Density, band gap and volume per atom of crystals of space group R-3m

For 17 crystals of space group R-3m, the density, band gap and volume per atom were calculated with r2SCAN+D3(BJ) using VASP, and the results are collected below. The mean atomic mass needs no calculation, since the formula alone fixes it.

```
crystal	mean atomic mass (u)	density (g/cm³)	band gap (eV)	volume per atom (Å³)
RbNaF2	36.6	3.705	6.7	16.4
HfS2	80.9	5.923	1.3	22.7
InS	73.4	4.605	1.2	26.5
Ga2S3	47.1	4.178	0.5	18.7
Sb2TeSe2	105.8	6.107	0.5	28.8
RbLaO2	64.1	5.460	3.9	19.5
Sn2SO3	52.9	5.381	2.4	16.3
Al2GeTe4	91.0	5.468	0.0	27.6
TiSe2	68.6	5.069	0.0	22.5
Sb4Se3	103.4	6.074	0.0	28.3
HfTe2	144.6	7.609	0.0	31.5
InBi3Se6	121.6	7.181	0.8	28.1
TaSeS	97.3	7.734	0.0	20.9
HfSe2	112.1	7.242	0.7	25.7
Sb2Te2Se	115.5	6.222	0.2	30.8
MgCl2	31.7	2.415	6.5	21.8
GaTe	98.7	5.391	0.4	30.4
```

The volume per atom mostly rises along with the mean atomic mass. Sn2SO3 and MgCl2 go against this: Sn2SO3 has a mean atomic mass of 52.9 u and MgCl2 one of 31.7 u, but the volume per atom is 16.3 Å³ for Sn2SO3 and 21.8 Å³ for MgCl2, so that of Sn2SO3 is smaller. InBi3Se6 and GaTe are a further exception. InBi3Se6 has the higher mean atomic mass (121.6 u against 98.7 u), yet its volume per atom is smaller (28.1 Å³ against 30.4 Å³). In the series HfS2 22.7 Å³, HfSe2 25.7 Å³, HfTe2 31.5 Å³, only one element changes, moving down its group, and the volume per atom goes up at every step. HfTe2 has the largest volume per atom in the table, at 31.5 Å³, and Sn2SO3 the smallest, at 16.3 Å³. Although the mean atomic mass is almost the same for TaSeS and GaTe, at 97.3 u and 98.7 u, the volume per atom differs clearly: 20.9 Å³ against 30.4 Å³.